## Calculated gap between filled and empty levels and maximum atomic spin moment of point defects in crystals that contain fluorine

Calculated values of gap between filled and empty levels and maximum atomic spin moment are tabulated for 10 point defects in crystals that contain fluorine. The method is LDA and the program CP2K. Before these calculations, the structures were relaxed with r2SCAN.

```
crystal   crystal structure                                     defect  gap between filled and empty levels (eV)  max. spin moment of an atom (μB)
NaBiF4                 R-3m                 Cd-doped, cell of 24 atoms                                      0.00                               0.1
PbF2                   Pnma  F vacancy (3-fold site), cell of 23 atoms                                      0.04                               0.5
AlF3                   R-3c           H interstitial, cell of 33 atoms                                      2.56                               0.7
CrF3                   R-3c                F vacancy, cell of 31 atoms                                      0.07                               3.4
AgHF2                  R-3m                H vacancy, cell of 31 atoms                                      0.00                               0.1
K2NaAlF6              Fm-3m                K vacancy, cell of 39 atoms                                      0.00                               0.0
CaCrF4               I4/mcm               Cr vacancy, cell of 23 atoms                                      0.30                               3.9
PbClF                P4/nmm                 Se-doped, cell of 24 atoms                                      0.13                               0.8
NaIO2F2                Cmcm                 Hg-doped, cell of 24 atoms                                      0.05                               0.7
MoBiF6                  R-3        Bi-on-Mo antisite, cell of 32 atoms                                      1.16                               2.9
```

The gap between filled and empty levels and the maximum atomic spin moment tend to rise together. The H interstitial in AlF3 and the F vacancy in CrF3 go against this: the H interstitial in AlF3 has the larger gap between filled and empty levels (2.56 eV against 0.07 eV), yet its maximum atomic spin moment is smaller (0.7 μB against 3.4 μB).